## Computed lattice parameter a and formation energy of crystals of the Cu3Au type that contain nickel

The table below lists lattice parameter a and formation energy for 13 crystals of the Cu3Au type that contain nickel, all calculated with r2SCAN in VASP 6.6.1.

```
crystal  a (Å)  formation energy (eV/atom)
Be3Ni     3.23                     −0.2642
Ni3Si     3.47                     −0.4424
FeNi3     3.51                     −0.1265
Ni3Ge     3.54                     −0.2557
NiCu3     3.55                      0.0251
Ni3Sn     3.69                     −0.1515
Zn3Ni     3.69                     −0.1604
Ni3Sb     3.69                     −0.1079
NiTc3     3.75                     −0.0049
Ni3Pb     3.77                      0.1630
NiMo3     3.86                      0.1479
Mg3Ni     4.11                      0.0369
Cd3Ni     4.13                      0.1001
```

In most cases a larger lattice parameter a goes along with a higher formation energy. The trend breaks for Ni3Sn and NiCu3. With 3.69 Å against 3.55 Å, the lattice parameter a of Ni3Sn is larger, while its formation energy of −0.1515 eV/atom is lower than the 0.0251 eV/atom of NiCu3. For Ni3Si −0.4424 eV/atom, Ni3Ge −0.2557 eV/atom, Ni3Sn −0.1515 eV/atom, Ni3Pb 0.1630 eV/atom, with one element stepping down the periodic table, the formation energy goes up at every step.